Computed electron affinity and surface energy for films with (11-20) faces

The table below lists the electron affinity and surface energy of 19 films with (11-20) faces, as calculated with LDA in VASP.

| crystal | crystal structure | film | electron affinity (eV) | surface energy (J/m²) |
|---|---|---|---|---|
| YAgSe2(11-20) | P3m1 | 4.1 Å | 3.9 | 0.6 |
| ScInO3(11-20) | R3c | 5.4 Å | 4.1 | 1.4 |
| ScAlO3(11-20) | R3c | 10.1 Å | 3.1 | 1.8 |
| GaBSbAs(11-20) | R3m | 7.6 Å | 4.6 | 0.9 |
| In3AsP2(11-20) | P3m1 | 4.2 Å | 3.9 | 0.6 |
| SiPbC2(11-20) | P3m1 | 3.4 Å | 4.5 | 1.2 |
| AlGa4P5(11-20) | R3m | 3.8 Å | 4.0 | 0.8 |
| GaAuTe2(11-20) | P3m1 | 6.6 Å | 4.9 | 0.2 |
| Ga2SbP(11-20) | R3m | 8.1 Å | 4.3 | 0.6 |
| Zn2CdTe3(11-20) | P3m1 | 4.3 Å | 3.4 | 0.3 |
| RbLiO(11-20) | P6_3/mmc | 5.1 Å | 1.8 | 0.5 |
| In4As3N(11-20) | R3m | 8.1 Å | 4.6 | 0.4 |
| LiZnSb(11-20) | P6_3mc | 4.3 Å | 3.5 | 0.7 |
| GaAlSb2(11-20) | R3m | 8.6 Å | 4.3 | 0.7 |
| LiNbO3(11-20) | R3c | 10.1 Å | 4.2 | 1.4 |
| GaInAsN(11-20) | P3m1 | 5.3 Å | 4.8 | 0.3 |
| LiTaO3(11-20) | R3c | 7.6 Å | 4.2 | 1.7 |
| CsICl2(11-20) | R-3m | 15.0 Å | 3.8 | 0.1 |
| TiClF(11-20) | P6_3/mmc | 8.1 Å | 4.3 | 0.2 |

The data do not show any evident connection between the electron affinity and the surface energy. A distinction can be drawn between the 4 crystals that contain lithium, with a mean electron affinity of 3.4 eV, and the rest, with 4.2 eV.